I ran PBE calculations in VASP on 10 crystals that contain rubidium to get their band gap, formation energy and density. The table gives the results. The column with mean atomic mass is taken from the formula, not from any calculation. With PBE, volumes usually come out slightly larger than measured, which makes the densities slightly too low.

```
crystal                band gap (eV)  mean atomic mass (u)  formation energy (eV/atom)  density (g/cm³)
Rb8NbGaO8 (C2/m)                 0.0                 54.13                       −1.43              3.8
Rb3KPd6Te8 (C2)                  0.5                108.60                       −0.64              5.5
RbLiSO (P3m1)                    0.9                 35.12                       −0.98              2.5
Rb2SnPbCl6 (P4/mmm)              1.4                 70.95                       −1.46              3.3
CsRbI8 (Pc)                      1.8                123.36                       −0.82              3.9
RbNaSe (half-Heusler)            1.8                 62.48                       −0.97              2.8
CsRbSnBr2Cl4 (I-4m2)             2.0                 70.97                       −1.46              3.4
RbScSiO4 (P6_3)                  4.3                 31.79                       −2.90              2.9
Cs3RbF4 (Cmmm)                   5.2                 70.02                       −2.65              4.2
CsRbSiF6 (F-43m)                 6.9                 40.05                       −3.15              3.4
```

- There is a tendency for the formation energy to be lower in crystals whose band gap is larger, but it does not hold for every pair.
- CsRbI8 does not fit this: its band gap is larger than that of Rb8NbGaO8 (1.8 eV against 0.0 eV), yet its formation energy is higher (−0.82 eV/atom against −1.43 eV/atom).
- Averaged over the 4 crystals that contain caesium, the band gap is 4.0 eV. For the rest it is 1.5 eV.